Results for films that contain phosphorus: ionisation energy, band gap and electron affinity

The following table summarises the ionisation energy, band gap and electron affinity obtained so far for 6 films that contain phosphorus. Every value comes from a calculation with PBEsol, run in CP2K. All calculations start from structures that had previously been relaxed with LDA.

\begin{tabular}{lrrrrr}
\hline
crystal & crystal structure & film & ionisation energy (eV) & band gap (eV) & electron affinity (eV) \\
\hline
Al3GaAsP3(11-20) & R3m & 3.9 Å & 5.850 & 2.0 & 3.8 \\
GaP(10-10) & wurtzite & 13.2 Å & 5.284 & 1.2 & 4.1 \\
AlGa4P5(11-20) & R3m & 7.6 Å & 5.494 & 1.1 & 4.4 \\
Al2Ga2As3P(11-20) & R3m & 9.8 Å & 5.088 & 0.7 & 4.4 \\
Al3As2P(100) & I-4m2 & 7.9 Å & 5.551 & 1.1 & 4.5 \\
InBP2(11-20) & R3m & 7.2 Å & 5.050 & 0.5 & 4.5 \\
\hline
\end{tabular}

The table suggests that a larger band gap goes, more often than not, with a higher ionisation energy. The comparison between GaP(10-10) and Al3As2P(100) runs the other way. Although the band gap of GaP(10-10) is larger, at 1.2 eV against 1.1 eV, its ionisation energy is lower, at 5.284 eV against 5.551 eV. The band gap ranges from 0.5 eV for InBP2(11-20) up to 2.0 eV for Al3GaAsP3(11-20).